The volume per atom, formation energy and effective hole mass of crystals of three elements, calculated

Calculated values of volume per atom, formation energy and effective hole mass follow for 11 crystals of three elements. Method: r2SCAN. Program: VASP. Mean atomic mass is not a calculated result. It follows from the formula.

```
crystal     structure  volume per atom (Å³)  formation energy (eV/atom)  mean atomic mass (u)  hole mass (mₑ)
In2BP3          I-4m2                 20.40                       −0.04                    56             0.2
NaBiSe2          P3m1                 33.37                       −0.70                    97             0.3
Al3In2Sb5        Imm2                 31.67                       −0.24                    92             0.3
AlGa7C6            Pm                 12.22                        0.33                    42             0.4
YAgSe2     P2_12_12_1                 24.92                       −1.44                    89             0.6
Zn5PbS6          P3m1                 21.50                       −0.86                    61             0.6
HfZnN2           R-3m                 11.08                       −1.15                    68             0.6
YInN2        I4_1/amd                 13.73                       −0.98                    58             0.6
Ca3SeS2         P-6m2                 24.39                       −2.33                    44             0.7
TiRuO3            R3c                 10.27                       −2.27                    39             1.1
ScNbO4          I-4m2                 13.21                       −3.37                    34             2.4
```

Of the crystals listed, ScNbO4 has the largest effective hole mass (2.4 mₑ). The smallest belongs to In2BP3 (0.2 mₑ). As a rule, though with exceptions, a crystal with a higher formation energy here has a smaller effective hole mass. AlGa7C6 and NaBiSe2 are an exception. The formation energy of AlGa7C6, 0.33 eV/atom, exceeds that of NaBiSe2, −0.70 eV/atom, yet the effective hole mass of AlGa7C6 is larger: 0.4 mₑ against 0.3 mₑ.